### Minimum direct gap and electron affinity across a set of films with (10-10) faces

Each row of the table is one of 9 films with (10-10) faces, and the columns give the minimum direct gap and electron affinity. These numbers were not measured but calculated, with PBEsol in Quantum ESPRESSO.

| crystal | crystal structure | film | minimum direct gap (eV) | electron affinity (eV) |
|---|---|---|---|---|
| GaF3(10-10) | R-3c | 7.2 Å | 3.6 | 5.9 |
| MgO(10-10) | – | 14 Å, Mg at the surface | 3.1 | 2.6 |
| YAuO2(10-10) | P6_3/mmc | 15.3 Å | 2.6 | 2.9 |
| GeC(10-10) | wurtzite | 11.2 Å, H-capped | 2.5 | 1.9 |
| ZnTe(10-10) | P6_3mc | 7.4 Å | 1.4 | 3.7 |
| Ga3As2P(10-10) | – | 10 Å, P at the surface | 1.1 | 4.1 |
| HgTe(10-10) | P3_221 | 5.2 Å | 0.6 | 4.1 |
| Ge(10-10) | P6_3/mmc | 13.9 Å, H-capped | 0.5 | 3.8 |
| ZrSiC2(10-10) | P6_3mc | 8.5 Å | 0.5 | 3.0 |

Sorting the crystals by electron affinity does not bring any order into the minimum direct gap. In this table, the two properties are not clearly related.